## Films with (110) faces compared by ionisation energy and minimum direct gap

The table lists ionisation energy and minimum direct gap for 11 films with (110) faces, calculated with HSE06 in Quantum ESPRESSO 7.5. The calculations use structures relaxed previously with PBE.

| crystal | crystal structure | film | ionisation energy (eV) | minimum direct gap (eV) |
|---|---|---|---|---|
| KBH4(110) | F-43m | 9.4 Å | 7.4 | 6.440 |
| KCl(110) | – | 8 Å, K at the surface | 6.4 | 5.265 |
| Rb2KCl3(110) | – | 8 Å, Rb at the surface | 6.2 | 5.224 |
| KNa2Cl3(110) | – | 8 Å, Na at the surface | 6.9 | 4.597 |
| LiH(110) | rock salt | 5.7 Å | 5.2 | 4.418 |
| CsI(110) | – | 10 Å, Cs at the surface | 5.5 | 4.115 |
| SrS(110) | rock salt | 12.8 Å | 4.7 | 3.022 |
| AlP(110) | zinc blende | 15.6 Å | 6.3 | 2.398 |
| BP(110) | zinc blende | 8.0 Å | 6.2 | 2.024 |
| ScN(110) | rock salt | 9.6 Å | 3.9 | 1.774 |
| Si(110) | Ia-3 | 14.1 Å, H-capped | 4.6 | 0.411 |

The ionisation energy ranges from 3.9 eV for ScN(110) to 7.4 eV for KBH4(110). Crystals with a higher ionisation energy tend to have a larger minimum direct gap. Not every pair fits. Although the ionisation energy of AlP(110) is higher than that of LiH(110) (6.3 eV, 5.2 eV), its minimum direct gap, 2.398 eV, is smaller than the 4.418 eV of LiH(110). Crystals that contain potassium (4 in the table) average 6.7 eV in ionisation energy, while the others average 5.2 eV.